Computed values of density of states near the Fermi level and formation energy for crystals that contain ruthenium

The table lists the density of states near the Fermi level and formation energy of 11 crystals that contain ruthenium, as calculated with PBE in VASP. No calculation is required for the mean atomic mass, which is determined by the formula.

```
crystal      structure  DOS within 0.2 eV of the Fermi level (states/eV per atom)  formation energy (eV/atom)  mean atomic mass (u)
RhRu3             Cmcm                                                       1.06                       0.007                 101.5
RhRu3             Pmmn                                                       1.01                       0.006                 101.5
Rh2Ru3            C2/m                                                       1.04                       0.003                 101.8
IrRu            P4/mmm                                                       0.94                      −0.030                 146.6
PdRuSiGe          P4mm                                                       0.38                      −0.325                  77.1
HfRuSi2           Pmma                                                       0.55                      −0.516                  83.9
NbAlRhRu          P4mm                                                       0.66                      −0.626                  81.0
Al5NiPt2Ru2       P4mm                                                       0.40                      −0.789                  78.6
Hf3RuN4           R-3m                                                       0.24                      −1.219                  86.6
Sc2CoRuO6         C2/m                                                       0.38                      −2.088                  34.6
SrCaTiRuO6        P4mm                                                       0.36                      −2.456                  37.3
```

Where the formation energy is higher, the density of states near the Fermi level is, as a rule, higher too. An exception is formed by PdRuSiGe and NbAlRhRu: the formation energy of PdRuSiGe (−0.325 eV/atom) is higher than that of NbAlRhRu (−0.626 eV/atom), yet its density of states near the Fermi level (0.38 states/eV per atom) is lower than that of NbAlRhRu (0.66 states/eV per atom). For the 4 crystals that contain rhodium, the formation energy averages −0.152 eV/atom, whereas the remaining crystals average −1.060 eV/atom.